Films that contain germanium and their electron affinity and minimum direct gap

The table lists electron affinity and minimum direct gap for 12 films that contain germanium. All values were calculated with HSE06 in VASP. Geometries come from a prior relaxation with PBEsol.

| crystal | crystal structure | film | electron affinity (eV) | minimum direct gap (eV) |
|---|---|---|---|---|
| MgGeO3(100) | C2/m | 6.2 Å | 3.81 | 5.4 |
| Ge2SnO6(001) | C2/c | 8.0 Å | 5.67 | 2.6 |
| GeSnO4(100) | Cmmm | 9.7 Å | 6.85 | 2.1 |
| Ag2GeS3(010) | Cmc2_1 | 10.4 Å | 4.21 | 2.1 |
| GePbSeS(100) | Pmn2_1 | 4.1 Å | 3.38 | 1.9 |
| Ge3Sn(10-10) | P-3m1 | 3.6 Å, H-capped | 3.24 | 1.9 |
| Ge3N4(0001) | P6_3/m | 4.6 Å | 5.37 | 1.5 |
| Sc2GeTe4(100) | I-4m2 | 11.7 Å | 3.98 | 1.3 |
| Ge3TeSeS(010) | Cm | 7.9 Å | 3.90 | 1.3 |
| Ge4SnTe4Se(11-20) | R3m | 8.4 Å | 3.89 | 1.1 |
| Ge2BiSbTe5(010) | Cm | 12.1 Å | 3.90 | 1.0 |
| ZrGeTe(100) | P4/nmm | 11.6 Å | 4.08 | 0.2 |

Sorting the table by minimum direct gap leaves the electron affinity without any clear pattern. The largest minimum direct gap in the table belongs to MgGeO3(100), at 5.4 eV, and the smallest to ZrGeTe(100), at 0.2 eV.